## Crystals of space group P-43m and their volume per atom and density

The table lists the volume per atom and density of 11 crystals of space group P-43m, calculated with PET-OMat-S+D3(BJ) in UPET.

| crystal | volume per atom (Å³) | density (g/cm³) |
|---|---|---|
| Zn4Se3S | 21.840 | 5.0 |
| Mg4Se3S | 24.924 | 3.0 |
| Mg3CdTe4 | 33.420 | 4.3 |
| SnBr4 | 37.039 | 3.9 |
| Hf3TiO8 | 10.689 | 9.2 |
| Cd4Se3S | 27.789 | 5.4 |
| Al3InN4 | 11.599 | 4.5 |
| GeBr4 | 36.109 | 3.6 |
| Hf3SnO8 | 11.054 | 9.8 |
| SiSn3C4 | 14.389 | 6.2 |
| Zr3SiO8 | 10.625 | 5.6 |

Hf3SnO8 shows the highest density, 9.8 g/cm³. At the other end, Mg4Se3S has the lowest density, 3.0 g/cm³. In most cases, the crystals with the larger volume per atom have the lower density. A departure from this pattern appears for Mg3CdTe4 and Mg4Se3S. The volume per atom is larger for Mg3CdTe4 (33.420 Å³) than for Mg4Se3S (24.924 Å³), yet the density is higher for Mg3CdTe4 (4.3 g/cm³) than for Mg4Se3S (3.0 g/cm³). Although the atoms of Mg3CdTe4 occupy more volume than those of Mg4Se3S, Mg3CdTe4 is denser. The reason is the mean atomic mass, which is 87.0 u for Mg3CdTe4 and 45.8 u for Mg4Se3S. Density is this mass divided by the volume per atom, so the heavier atoms outweigh the larger volume. With volume per atom values of 10.689 Å³ and 10.625 Å³, Hf3TiO8 and Zr3SiO8 are close in volume per atom. Their density values, 9.2 g/cm³ and 5.6 g/cm³, are clearly apart.